# Calculated formation energy and band gap of crystals that contain gallium

Using r2SCAN in VASP, we obtained the formation energy and band gap of 15 crystals that contain gallium. The table shows them.

```
crystal              formation energy (eV/atom)  band gap (eV)
AlGa2In2Sb5 (R3m)                       −0.2151            0.0
Li8Al3GaRh4 (P-43m)                     −0.5115            0.0
Ga7Pt3 (Im-3m)                          −0.5570            0.0
Al2GaInSbN3 (P1)                        −0.4506            0.0
Cs2GaTlCl6 (P4/mmm)                     −1.5555            0.0
GaIn4As3N8 (P3m1)                        0.2635            0.0
Na2GaIn (F-43m)                         −0.1751            0.0
GaIn4As5 (Cm)                           −0.3953            0.2
Sc3Al3Ga2P8 (Cmm2)                      −0.7829            1.2
Sc2GaN3 (P-6m2)                         −1.4623            1.2
GaAl3As4 (Amm2)                         −0.5865            1.6
Sr3Ga2O6 (I4/mmm)                       −2.6806            1.7
LiGaNiCl6 (P-31c)                       −1.2844            1.8
LaScGa2O6 (I-42m)                       −2.8496            3.6
Ta3NbGa4O16 (C2)                        −2.6889            3.8
```

The band gap largely runs against the formation energy. Crystals with a higher formation energy mostly show a smaller band gap. An exception is GaIn4As5. Its formation energy of −0.3953 eV/atom is higher than the −1.5555 eV/atom of Cs2GaTlCl6. Its band gap of 0.2 eV is larger than the 0.0 eV of Cs2GaTlCl6. The 3 crystals that contain oxygen have a mean formation energy of −2.7397 eV/atom. The others have a mean of −0.6427 eV/atom. Sr3Ga2O6 and Ta3NbGa4O16 nearly match in formation energy: −2.6806 eV/atom against −2.6889 eV/atom. In band gap they do not: 1.7 eV against 3.8 eV. GaIn4As3N8 has the highest formation energy, 0.2635 eV/atom. LaScGa2O6 has the lowest formation energy, −2.8496 eV/atom.